**Surface energy and mean nearest-neighbour distance of films with (10-10) faces that contain carbon**

This table contains calculated values of the surface energy and mean nearest-neighbour distance for 17 films with (10-10) faces that contain carbon. The calculations were made with PBEsol in Quantum ESPRESSO.

| crystal | crystal structure | film | surface energy (J/m²) | mean nearest-neighbour distance (Å) |
|---|---|---|---|---|
| LiC6(10-10) | P6/mmm | 7.5 Å | 4.10 | 1.4847 |
| NbSiC2(10-10) | P6_3mc | 11.1 Å | 1.65 | 1.9085 |
| VAlC2(10-10) | P6_3mc | 11.4 Å | 1.92 | 1.9209 |
| TaCrC2(10-10) | R-3m | 5.3 Å | 3.10 | 1.9253 |
| Ti2CO(10-10) | R-3m | 4.3 Å | 3.17 | 1.9770 |
| TiMoC2(10-10) | R-3m | 5.3 Å | 3.51 | 1.9790 |
| Nb2CN(10-10) | R-3m | 4.5 Å | 3.05 | 2.0263 |
| TiNbC2(10-10) | R-3m | 3.6 Å | 3.14 | 2.0453 |
| Nb6C5N(10-10) | P-31m | 4.6 Å | 3.63 | 2.0650 |
| TiTa2C3(10-10) | P-3m1 | 10.8 Å | 4.14 | 2.0736 |
| Ta2NbC3(10-10) | P-3m1 | 8.2 Å | 3.64 | 2.0778 |
| Zr2CN(10-10) | R-3m | 4.7 Å | 3.44 | 2.1108 |
| ZrTaC2(10-10) | R-3m | 3.7 Å | 3.13 | 2.1232 |
| Nb2C(10-10) | CdI2 type | 10.8 Å | 3.35 | 2.1449 |
| Zr2TaC3(10-10) | P-3m1 | 11.2 Å | 3.66 | 2.1790 |
| Ti4Al2CN(10-10) | P-3m1 | 7.8 Å | 2.78 | 2.2098 |
| TiNbAlC(10-10) | P-3m1 | 8.0 Å | 2.94 | 2.2544 |

Among the crystals listed, the mean nearest-neighbour distance is largest for TiNbAlC(10-10) at 2.2544 Å and smallest for LiC6(10-10) at 1.4847 Å. Sorting by the surface energy does not bring the mean nearest-neighbour distance into any recognisable order. Despite almost equal values of surface energy, 4.10 J/m² for LiC6(10-10) and 4.14 J/m² for TiTa2C3(10-10), the mean nearest-neighbour distance is 1.4847 Å for the one and 2.0736 Å for the other.